## On the degree of spin polarisation near the Fermi level and net spin moment per atom of crystals of space group I-4m2

For 7 crystals of space group I-4m2, the degree of spin polarisation near the Fermi level and net spin moment per atom were calculated with PBE, using CP2K. The results are collected in the following table. The atomic positions and cells had been relaxed with PBEsol before the present calculations were made. The mean atomic mass was derived from the formula of each crystal rather than from the calculations.

```
crystal,mean atomic mass (u),degree of spin polarisation (%),net moment per atom (μB)
V2GeTe4,97.84,93.13,0.572
MnMoB2,43.13,29.70,0.441
TaVO4,49.31,89.78,0.325
NbVO4,34.64,88.76,0.309
FeNiB2,34.04,28.53,0.284
CaMnFeP2,42.56,47.27,0.200
TiVO4,27.13,94.98,0.165
```

Where the net spin moment per atom was larger, the mean atomic mass was mostly higher too. One exception was MnMoB2: its net spin moment per atom was larger than that of TaVO4 (0.441 μB against 0.325 μB), yet its mean atomic mass, 43.13 u, was lower than the 49.31 u of TaVO4. Of all the crystals listed, V2GeTe4 had the largest net spin moment per atom and TiVO4 the smallest.